Minimum optical phonon frequency and maximum zone-centre phonon frequency without LO shift of crystals that contain silicon

This table covers 13 crystals that contain silicon. The columns give minimum optical phonon frequency and maximum zone-centre phonon frequency without LO shift, calculated with PET-OMat-S in UPET 0.3.1. The mean atomic mass follows directly from the formula. It was not calculated.

\begin{tabular}{lrrr}
\hline
crystal & min. optical phonon at Γ (cm⁻¹) & max. phonon at Γ, no LO shift (cm⁻¹) & mean atomic mass (u) \\
\hline
SiSn3 (P6\_3mc) & 31 & 312.3 & 96.1 \\
TaNiSi2Ge2 (F222) & -78 & 316.8 & 73.5 \\
TaNbSi2 (P4/mmm) & -76 & 359.1 & 82.5 \\
HfTiTa2Si4 (Pmmm) & -38 & 381.9 & 87.6 \\
Si3Ge3Sn2 (Pm) & 32 & 404.2 & 67.4 \\
Ni6Si5Ge (Pmm2) & 82 & 410.0 & 47.1 \\
NiIrSiGe (Pm) & 82 & 412.0 & 87.9 \\
SiGe (Cm) & 61 & 467.2 & 50.4 \\
CrFe3Si4 (R3) & 183 & 467.5 & 41.5 \\
Si8Ge5C3 (Pm) & -561 & 742.8 & 39.0 \\
Si2GeSnC2 (Cm) & 111 & 754.0 & 45.3 \\
VSiC2 (R3m) & 165 & 754.5 & 25.8 \\
MgSiO3 (Cmcm) & 193 & 785.6 & 20.1 \\
\hline
\end{tabular}

Sorted by mean atomic mass, the crystals show a mostly falling maximum zone-centre phonon frequency without LO shift. A crystal with a higher mean atomic mass usually has a lower maximum zone-centre phonon frequency without LO shift. NiIrSiGe does not follow this. Its mean atomic mass is higher than that of TaNiSi2Ge2, 87.9 u against 73.5 u. Yet its maximum zone-centre phonon frequency without LO shift is higher: 412.0 cm⁻¹ against 316.8 cm⁻¹. Split the table by whether the crystals contain carbon. The 3 that do have a mean maximum zone-centre phonon frequency without LO shift of 750.4 cm⁻¹. The others have a mean of 431.7 cm⁻¹.

Note on the table: a negative phonon frequency denotes an imaginary frequency. Such a mode indicates that this form of the structure is not stable. Limitation: the calculations do not establish that each crystal can be made. Some are purely hypothetical.